Using MACE 0.3.16 at the MACE-MPA-0 level, the elastic constant C44, maximum zone-centre phonon frequency without LO shift, elastic constant C33 and elastic constant C11 were obtained for 17 crystals of three elements. They are listed below.

| crystal | structure | C44 (GPa) | max. phonon at Γ, no LO shift (cm⁻¹) | C33 (GPa) | C11 (GPa) |
|---|---|---|---|---|---|
| ZrTa7C8 | I4/mmm | 190.66 | 652.5 | 728 | 727.3 |
| Fe2NiRu | P4/mmm | 120.91 | 207.8 | 228 | 199.8 |
| Fe2CoNi | I-4m2 | 112.48 | 241.2 | 234 | 186.2 |
| TiAl3O6 | R3 | 99.53 | 687.8 | 327 | 408.2 |
| VNiSi4 | R-3m | 86.82 | 314.8 | 179 | 176.9 |
| TiCr3Si4 | R3 | 85.63 | 418.1 | 324 | 281.9 |
| LuSc3O6 | R3 | 84.83 | 607.9 | 236 | 296.6 |
| TaVO4 | P-42_1m | 84.08 | 823.9 | 379 | 256.8 |
| ScGa5N6 | R3 | 73.07 | 636.1 | 287 | 275.7 |
| GaNi3Hg2 | P4/mmm | 58.25 | 184.5 | 145 | 143.2 |
| Al3AsP2 | I-4m2 | 58.04 | 427.5 | 127 | 159.2 |
| B5SbN6 | P3m1 | 41.91 | 1180.0 | 504 | 620.6 |
| CrPtSb2 | P-3m1 | 37.12 | 179.4 | 163 | 126.0 |
| ScNbSn4 | I422 | 25.87 | 240.5 | 82 | 106.5 |
| InTlP2 | R3m | 17.99 | 309.1 | 101 | 95.3 |
| YbZnS2 | R-3m | 14.99 | 295.6 | 116 | 92.7 |
| AgSbS2 | R3m | 11.04 | 337.6 | 30 | 55.9 |

The elastic constant C44 ranges from 11.04 GPa for AgSbS2 to 190.66 GPa for ZrTa7C8. Crystals with a higher elastic constant C11 mostly have a higher elastic constant C44 as well. The tendency does not hold for B5SbN6 and Fe2CoNi. Although B5SbN6 has the higher elastic constant C11 of the two (620.6 GPa, 186.2 GPa), its elastic constant C44 of 41.91 GPa is lower than the 112.48 GPa of Fe2CoNi. The tendency also fails for LuSc3O6 and Fe2NiRu. Although LuSc3O6 has the higher elastic constant C11 of the two (296.6 GPa, against 199.8 GPa for Fe2NiRu), its elastic constant C44 is lower: 84.83 GPa as opposed to 120.91 GPa.